For 14 crystals of space group P2/c that contain oxygen, the lattice parameter c and formation energy were computed with SevenNet-0+D3(BJ) using SevenNet, and the results are collected in the following table.

\begin{tabular}{lrr}
\hline
crystal & c (Å) & formation energy (eV/atom) \\
\hline
TaGaO4 & 4.998 & -2.514 \\
MgNb2O6 & 5.112 & -2.620 \\
ScNbO4 & 5.134 & -3.093 \\
ScTaO4 & 5.144 & -3.288 \\
TiSiO4 & 5.151 & -2.862 \\
NbInO4 & 5.194 & -2.245 \\
NbTlO4 & 5.275 & -1.833 \\
YTaO4 & 5.326 & -3.354 \\
YNbO4 & 5.347 & -3.173 \\
NbBiO4 & 5.422 & -2.134 \\
LaTaO4 & 5.485 & -3.345 \\
HfTi3O8 & 5.637 & -3.210 \\
ZrTiO4 & 5.796 & -3.209 \\
H8C13O & 7.054 & -0.088 \\
\hline
\end{tabular}

Of the crystals listed, H8C13O has the highest formation energy, -0.088 eV/atom, and YTaO4 has the lowest formation energy, -3.354 eV/atom. No tendency linking the lattice parameter c to the formation energy could be identified from these data.